Comparing crystals of space group P6_3mc by densities of states near the Fermi level

Here the calculated densities of states near the Fermi level are shown for 13 crystals of space group P6_3mc. The values come from LDA calculations carried out in GPAW 26.7.0. Before these calculations, the structures had been relaxed with a different method, PBE+D3(BJ). The mean atomic mass in the table is not a result of the calculations. It follows directly from the chemical formula.

| crystal | DOS within 0.2 eV of the Fermi level (states/eV per atom) | mean atomic mass (u) |
|---|---|---|
| NbSeS | 0.91 | 68.0 |
| ReTeSe | 0.81 | 130.9 |
| ReTeS | 0.77 | 115.3 |
| HfTe2 | 0.32 | 144.6 |
| WPI | 0.23 | 113.9 |
| NbTeSe | 1.01 | 99.8 |
| SnTe2 | 0.55 | 124.6 |
| TaSeS | 0.81 | 97.3 |
| ReSeS | 0.72 | 99.1 |
| PtSeS | 0.57 | 102.0 |
| TiS2 | 0.22 | 37.3 |
| MoPI | 0.26 | 84.6 |
| PtTeS | 0.53 | 118.2 |

The values in the table do not show any clear tendency linking the mean atomic mass with the density of states near the Fermi level. The 6 crystals that contain selenium have a mean density of states near the Fermi level of 0.81 states/eV per atom, against 0.41 states/eV per atom for the rest.